The calculations used MACE-MPA-0+D3(BJ) as implemented in MACE 0.3.16. They were carried out for 8 crystals that contain iridium. The table gives the resulting formation energy, density and mean nearest-neighbour distance. The mean atomic mass was taken from the formula. The calculations do not affect it.

```json
[
  {"crystal": "TaIrTe4", "structure": "Pmn2_1", "mean atomic mass (u)": 147.26, "formation energy (eV/atom)": -0.3461, "density (g/cm³)": 9.492, "mean nearest-neighbour distance (Å)": 2.706},
  {"crystal": "HfMnIrGe", "structure": "F-43m", "mean atomic mass (u)": 124.57, "formation energy (eV/atom)": -0.4439, "density (g/cm³)": 13.765, "mean nearest-neighbour distance (Å)": 2.693},
  {"crystal": "IrAs2", "structure": "P2_1/c", "mean atomic mass (u)": 114.02, "formation energy (eV/atom)": -0.4883, "density (g/cm³)": 10.805, "mean nearest-neighbour distance (Å)": 2.435},
  {"crystal": "ZrMnIrGe", "structure": "F-43m", "mean atomic mass (u)": 102.75, "formation energy (eV/atom)": -0.4043, "density (g/cm³)": 11.113, "mean nearest-neighbour distance (Å)": 2.712},
  {"crystal": "TiMnIrGe", "structure": "F-43m", "mean atomic mass (u)": 91.91, "formation energy (eV/atom)": -0.5396, "density (g/cm³)": 11.360, "mean nearest-neighbour distance (Å)": 2.594},
  {"crystal": "CoIrSi2", "structure": "P2_1", "mean atomic mass (u)": 76.83, "formation energy (eV/atom)": -0.7153, "density (g/cm³)": 10.818, "mean nearest-neighbour distance (Å)": 2.339},
  {"crystal": "K4IrO4", "structure": "I4/m", "mean atomic mass (u)": 45.85, "formation energy (eV/atom)": -1.4149, "density (g/cm³)": 4.234, "mean nearest-neighbour distance (Å)": 2.232},
  {"crystal": "Na4IrO4", "structure": "I4/m", "mean atomic mass (u)": 38.69, "formation energy (eV/atom)": -1.4483, "density (g/cm³)": 4.875, "mean nearest-neighbour distance (Å)": 2.088}
]
```

ZrMnIrGe has the largest mean nearest-neighbour distance of the table, 2.712 Å. Na4IrO4 has the smallest, 2.088 Å. The formation energy and the mean nearest-neighbour distance tend to rise together. This holds for most, though not necessarily all, entries. Compare TaIrTe4 with ZrMnIrGe. TaIrTe4 has the higher formation energy of the two, −0.3461 eV/atom against −0.4043 eV/atom. Its mean nearest-neighbour distance is still smaller, 2.706 Å against 2.712 Å. This pair is an exception.